### Crystals that contain cobalt: degree of spin polarisation near the Fermi level, formation energy and mean nearest-neighbour distance

The numbers below are calculated, not measured. They give degree of spin polarisation near the Fermi level, formation energy and mean nearest-neighbour distance for 7 crystals that contain cobalt, from PBEsol runs in the unnamed plane-wave code.

| crystal | structure | degree of spin polarisation (%) | formation energy (eV/atom) | mean nearest-neighbour distance (Å) |
|---|---|---|---|---|
| HfCo2 | cubic Laves | 1.08 | -0.402 | 2.5314 |
| ThCo2As2 | P4/nmm | 6.01 | -0.859 | 2.4925 |
| MnFeCo2Ni4 | Pmm2 | 8.61 | -0.041 | 2.4521 |
| CoNiRu | P2_1/m | 16.43 | 0.136 | 2.4823 |
| Fe4Co3Pt | Cmmm | 57.64 | -0.004 | 2.4413 |
| FeCo6 | R-3m | 60.36 | 0.036 | 2.4453 |
| CoPd | WC type | 73.10 | 0.110 | 2.5958 |

The highest degree of spin polarisation near the Fermi level in the table belongs to CoPd (73.10 %). The lowest belongs to HfCo2 (1.08 %). If you sort by degree of spin polarisation near the Fermi level, the formation energy mostly rises along with it. A higher degree of spin polarisation near the Fermi level tends to mean a higher formation energy. The trend breaks for FeCo6 and CoNiRu. Their degrees of spin polarisation near the Fermi level are 60.36 % and 16.43 %, their formation energies 0.036 eV/atom and 0.136 eV/atom. So FeCo6 has the higher degree of spin polarisation near the Fermi level but a lower formation energy.